# Films with (11-20) faces and their ionisation energy, electron affinity and minimum direct gap

We used CP2K 2026.2 with revPBE+D3(BJ) to calculate the ionisation energy, electron affinity and minimum direct gap of 20 films with (11-20) faces. The table shows the values. Structural relaxation had been done with PBE before these calculations.

| crystal | crystal structure | film | ionisation energy (eV) | electron affinity (eV) | minimum direct gap (eV) |
|---|---|---|---|---|---|
| AlGaO3(11-20) | R-3 | 7.4 Å | 6.9 | 4.68 | 2.245 |
| AlH3(11-20) | R-3c | 9.0 Å | 6.7 | 4.69 | 2.341 |
| LaGaO3(11-20) | R-3c | 8.4 Å | 6.0 | 3.38 | 2.658 |
| ZnCdSe2(11-20) | R3m | 4.2 Å | 5.7 | 3.40 | 2.326 |
| Al2GaIn2P5(11-20) | R3m | 6.0 Å | 5.6 | 4.84 | 0.723 |
| AlB3N4(11-20) | P3m1 | 5.4 Å | 5.4 | 2.88 | 2.611 |
| InBP2(11-20) | R3m | 3.7 Å | 5.3 | 4.12 | 1.226 |
| Al2AsP(11-20) | R3m | 6.0 Å | 5.3 | 4.96 | 0.364 |
| Cs2RbNaI4(11-20) | – | 11 Å, Na at the surface | 5.3 | 1.75 | 3.551 |
| InN(11-20) | wurtzite | 7.1 Å | 5.3 | 4.67 | 0.663 |
| Cs2RbTlI4(11-20) | – | 11 Å, Tl at the surface | 5.2 | 1.67 | 3.593 |
| InAlN2(11-20) | P3m1 | 8.3 Å | 5.2 | 4.18 | 1.015 |
| Cs2RbKI4(11-20) | – | 11 Å, K at the surface | 5.2 | 1.59 | 3.587 |
| CsRbI2(11-20) | – | 11 Å, Rb at the surface | 5.1 | 1.53 | 3.582 |
| Si2GeC(11-20) | R3m | 3.6 Å | 5.1 | 4.24 | 1.061 |
| Ga2SbAs(11-20) | P3m1 | 4.2 Å | 5.1 | 3.50 | 1.605 |
| GaInAsN(11-20) | P3m1 | 3.7 Å | 5.0 | 3.67 | 1.368 |
| GaIn4Sb3As2(11-20) | R3m | 4.5 Å | 4.9 | 3.65 | 1.500 |
| CdTe(11-20) | wurtzite | 14.0 Å | 4.9 | 3.51 | 1.407 |
| GaInCu2O4(11-20) | P-3m1 | 8.0 Å | 4.5 | 4.32 | 0.182 |

Al2AsP(11-20) has the largest electron affinity, at 4.96 eV, and CsRbI2(11-20) the smallest, at 1.53 eV. The electron affinity tends to be smaller in crystals whose minimum direct gap is larger. AlH3(11-20) and InBP2(11-20) go against this tendency. The minimum direct gap of AlH3(11-20) is larger (2.341 eV against 1.226 eV), yet its electron affinity is larger (4.69 eV against 4.12 eV). The mean electron affinity is 1.64 eV over the 4 crystals that contain rubidium and 4.04 eV over the remaining ones.